# Computed defect formation energy and density of states near the Fermi level for a set of point defects in crystals that contain indium

For 6 point defects in crystals that contain indium, the defect formation energy and density of states near the Fermi level were calculated with PBEsol using the unnamed plane-wave code, and the results are given below.

```
crystal,crystal structure,defect,defect formation energy (eV),DOS within 0.4 eV of the Fermi level (states/eV per atom)
Zr3InN2,P6_3/mmc,"N vacancy, cell of 35 atoms",3.771,0.489
La4InTe3,I4/mmm,"In interstitial, cell of 33 atoms",2.550,0.548
Ga3InSb2As2,Pmm2,"Ga vacancy (site 1 of 2), cell of 31 atoms",2.178,0.286
Ga2In2Te5S,Cm,"Te vacancy (next to 2 In), cell of 29 atoms",0.681,0.134
InSnPBr,R3m,"Sn-on-P antisite, cell of 28 atoms",0.555,0.372
Ga4In2Sb3P3,Pmm2,"In-on-Ga antisite (next to 4 P), cell of 24 atoms",0.185,0.048
```

At the upper end of the range of defect formation energy lies the N vacancy in Zr3InN2 with 3.771 eV. At the lower end lies the In-on-Ga antisite in Ga4In2Sb3P3 with 0.185 eV. The density of states near the Fermi level and the defect formation energy largely increase together: the higher the defect formation energy, the higher the density of states near the Fermi level in most cases. One deviation is found for the N vacancy in Zr3InN2 and the In interstitial in La4InTe3. The defect formation energy is 3.771 eV for the N vacancy in Zr3InN2 and 2.550 eV for the In interstitial in La4InTe3, while the density of states near the Fermi level is 0.489 states/eV per atom and 0.548 states/eV per atom, so the density of states near the Fermi level of the N vacancy in Zr3InN2 is lower despite its higher defect formation energy. The 3 crystals that contain gallium have a mean defect formation energy of 1.015 eV, the remaining ones a mean of 2.292 eV.